The table covers 8 crystals that contain oxygen. Its columns give the density and mean nearest-neighbour distance. Every value comes from a calculation with PET-MAD-S 1.6 in UPET 0.3.1.

| crystal | structure | density (g/cm³) | mean nearest-neighbour distance (Å) |
|---|---|---|---|
| LaNbO4 | I4_1/a | 5.79 | 1.971 |
| ZrHfO4 | P2/c | 6.50 | 2.065 |
| AlAgW2O8 | P2/c | 7.59 | 1.863 |
| MgZn2O3 | Imm2 | 4.76 | 1.968 |
| Ba2TiSnO6 | Fm-3m | 6.65 | 2.170 |
| NaInW2O8 | I-4 | 7.33 | 1.884 |
| TaVO5 | Pm | 5.91 | 1.807 |
| CsBe2BO3F2 | R32 | 3.37 | 1.620 |

Here the density does not follow the mean nearest-neighbour distance in any clear pattern.